Calculations with GPAW at the SCAN level have now been completed for 11 crystals of space group R-3m, and the table gives their Fermi velocity and density of states near the Fermi level. Relaxation of the structures had been done with PBEsol before this step. Unlike the other columns, the mean atomic mass comes from the formula and not from the calculations.

| crystal | mean atomic mass (u) | mean Fermi velocity (×10⁵ m/s) | DOS within 0.2 eV of the Fermi level (states/eV per atom) |
|---|---|---|---|
| Sc | 44.96 | 2.184 | 1.813 |
| ZrC | 51.62 | 2.196 | 0.536 |
| FeNi | 57.27 | 3.959 | 0.812 |
| TaNbC2 | 74.47 | 7.959 | 0.323 |
| LiCoTe2 | 80.27 | 2.927 | 0.221 |
| FePd | 81.13 | 4.215 | 0.801 |
| InNi | 86.76 | 6.229 | 0.468 |
| HgSnS2 | 95.86 | 5.741 | 0.312 |
| ZnGeTe2 | 98.30 | 7.938 | 0.293 |
| GaInTe2 | 109.94 | 9.656 | 0.403 |
| AuPd | 151.69 | 5.405 | 0.604 |

In general, the mean atomic mass is higher where the Fermi velocity is higher, with some exceptions. For TaNbC2 and AuPd, things go the other way: TaNbC2 leads in Fermi velocity with 7.959 ×10⁵ m/s against 5.405 ×10⁵ m/s, but its mean atomic mass is lower, at 74.47 u compared with 151.69 u.